### Crystals of three elements: bulk modulus, Poisson's ratio and minimum direct gap

The table lists bulk modulus, Poisson's ratio and minimum direct gap for 10 crystals of three elements. All values were calculated with r2SCAN+D3(BJ) in VASP.

```
crystal,structure,bulk modulus (GPa),Poisson's ratio,minimum direct gap (eV)
Al2TeSe,R3m,26.92,0.243,1.82
InAlSb2,P3m1,51.47,0.278,0.93
ZrSeS,P2/m,36.01,0.221,0.98
Mg3ICl5,P31m,19.79,0.273,5.59
CdPSe3,R-3,28.25,0.257,1.97
In2SeS,Cm,30.97,0.252,1.82
In2AsP,P-4m2,65.61,0.289,0.61
Sb2TeSe2,C2/m,31.31,0.236,0.18
CSO,R3m,7.67,0.260,5.21
Ga2SbAs,P-4m2,64.24,0.242,0.31
```

- The bulk modulus is highest for In2AsP (65.61 GPa) and lowest for CSO (7.67 GPa).
- Sorted by minimum direct gap, the crystals show a mostly falling bulk modulus. A crystal with a larger minimum direct gap usually has a lower bulk modulus.
- Compare InAlSb2 and Sb2TeSe2. For InAlSb2, the minimum direct gap is 0.93 eV, for Sb2TeSe2 it is 0.18 eV. So the minimum direct gap of InAlSb2 is larger. But the bulk modulus of InAlSb2, 51.47 GPa, is higher than that of Sb2TeSe2, 31.31 GPa.
- Of the crystals in the table, 3 contain indium. Mean bulk modulus of this group: 49.35 GPa. Mean bulk modulus of the others: 30.60 GPa.